### Crystals that contain oxygen, density, volume per atom and band gap

The following 12 crystals that contain oxygen are listed with their density, volume per atom and band gap, as calculated in the unnamed code with PBEsol. The mean atomic mass is not a calculated result. It follows from the formula.

```json
[
  {"crystal": "ScAl3O6", "structure": "Cm", "density (g/cm³)": 3.8, "volume per atom (Å³)": 9.62, "band gap (eV)": 4.3, "mean atomic mass (u)": 22},
  {"crystal": "Mg14MnCuO16", "structure": "P4/mmm", "density (g/cm³)": 3.9, "volume per atom (Å³)": 9.42, "band gap (eV)": 0.0, "mean atomic mass (u)": 22},
  {"crystal": "ScMn2SbO6", "structure": "Fm-3m", "density (g/cm³)": 5.1, "volume per atom (Å³)": 12.25, "band gap (eV)": 0.7, "mean atomic mass (u)": 37},
  {"crystal": "Sr3TeO6", "structure": "R-3", "density (g/cm³)": 5.4, "volume per atom (Å³)": 14.86, "band gap (eV)": 3.3, "mean atomic mass (u)": 49},
  {"crystal": "Li4NbAg3O8", "structure": "C2/m", "density (g/cm³)": 5.6, "volume per atom (Å³)": 10.70, "band gap (eV)": 0.0, "mean atomic mass (u)": 36},
  {"crystal": "Mg2Cd2SiSnO8", "structure": "Imm2", "density (g/cm³)": 5.6, "volume per atom (Å³)": 11.67, "band gap (eV)": 1.3, "mean atomic mass (u)": 39},
  {"crystal": "W2MoO9", "structure": "P-3m1", "density (g/cm³)": 6.2, "volume per atom (Å³)": 13.67, "band gap (eV)": 0.3, "mean atomic mass (u)": 51},
  {"crystal": "Ba2LaNbO6", "structure": "Fm-3m", "density (g/cm³)": 6.2, "volume per atom (Å³)": 16.13, "band gap (eV)": 3.1, "mean atomic mass (u)": 60},
  {"crystal": "LaOF", "structure": "half-Heusler", "density (g/cm³)": 6.3, "volume per atom (Å³)": 15.38, "band gap (eV)": 4.9, "mean atomic mass (u)": 58},
  {"crystal": "GeSn3O8", "structure": "I-42m", "density (g/cm³)": 7.1, "volume per atom (Å³)": 10.87, "band gap (eV)": 1.0, "mean atomic mass (u)": 46},
  {"crystal": "Ta5NbO15", "structure": "P1", "density (g/cm³)": 7.7, "volume per atom (Å³)": 12.71, "band gap (eV)": 2.9, "mean atomic mass (u)": 59},
  {"crystal": "Hf3SnO8", "structure": "Immm", "density (g/cm³)": 8.7, "volume per atom (Å³)": 12.43, "band gap (eV)": 2.7, "mean atomic mass (u)": 65}
]
```

- Crystals with a higher mean atomic mass mostly have a higher density as well.
- Against the tendency: mean atomic mass 60 u for Ba2LaNbO6 and 46 u for GeSn3O8, density 6.2 g/cm³ and 7.1 g/cm³. The density of Ba2LaNbO6 is thus lower despite its higher mean atomic mass.
- The density of Ba2LaNbO6 is below that of GeSn3O8 while its mean atomic mass is higher. Density is mean atomic mass divided by volume per atom, and the atoms of Ba2LaNbO6 take up more room (16.13 Å³ against 10.87 Å³).

Measured band gaps are usually larger than those from PBEsol. These calculations do not show whether all of these crystals can be made. Some exist only on paper.